# Crystals of space group Pmm2, calculated density, formation energy and volume per atom

The table lists 12 crystals of space group Pmm2 with their density, formation energy and volume per atom, calculated with PET-OMAD-S in UPET 0.3.1.

```json
[
  {"crystal": "AgPtMo2", "density (g/cm³)": 13.488, "formation energy (eV/atom)": 0.1107, "volume per atom (Å³)": 15.2},
  {"crystal": "HfTi", "density (g/cm³)": 9.826, "formation energy (eV/atom)": 0.0130, "volume per atom (Å³)": 19.1},
  {"crystal": "TaNb5P6", "density (g/cm³)": 7.413, "formation energy (eV/atom)": -1.0833, "volume per atom (Å³)": 15.5},
  {"crystal": "Ba3SbP", "density (g/cm³)": 4.061, "formation energy (eV/atom)": -0.8168, "volume per atom (Å³)": 46.2},
  {"crystal": "HfSi3Ge3C", "density (g/cm³)": 5.285, "formation energy (eV/atom)": 0.0860, "volume per atom (Å³)": 19.3},
  {"crystal": "In2SbP", "density (g/cm³)": 5.343, "formation energy (eV/atom)": -0.0999, "volume per atom (Å³)": 29.7},
  {"crystal": "Cd7Pd", "density (g/cm³)": 9.615, "formation energy (eV/atom)": -0.1163, "volume per atom (Å³)": 19.3},
  {"crystal": "NbW3Si4", "density (g/cm³)": 10.538, "formation energy (eV/atom)": -0.2162, "volume per atom (Å³)": 14.9},
  {"crystal": "Al3Ga3Sb5N", "density (g/cm³)": 5.025, "formation energy (eV/atom)": 0.0323, "volume per atom (Å³)": 25.1},
  {"crystal": "ZrTiMo2Si4", "density (g/cm³)": 5.934, "formation energy (eV/atom)": -0.4201, "volume per atom (Å³)": 15.5},
  {"crystal": "AlGa2InSbAs3", "density (g/cm³)": 5.138, "formation energy (eV/atom)": -0.2419, "volume per atom (Å³)": 25.4},
  {"crystal": "HfTi2Ta3N6", "density (g/cm³)": 12.132, "formation energy (eV/atom)": -1.5440, "volume per atom (Å³)": 10.3}
]
```

As a rule, the volume per atom falls as the density rises in this table. An exception is In2SbP: its density is higher than that of Al3Ga3Sb5N (5.343 g/cm³ against 5.025 g/cm³), yet its volume per atom is larger (29.7 Å³ against 25.1 Å³). Density is the mean atomic mass divided by the volume per atom. For In2SbP the mean atomic mass is 96 u, against 76 u for Al3Ga3Sb5N, which is why In2SbP is the denser of the two in spite of its larger volume per atom. Ba3SbP has the largest volume per atom (46.2 Å³) and HfTi2Ta3N6 the smallest volume per atom (10.3 Å³). Split by whether they contain antimony, the crystals give mean volumes per atom of 31.6 Å³ (4 crystals) and 16.1 Å³ (the rest).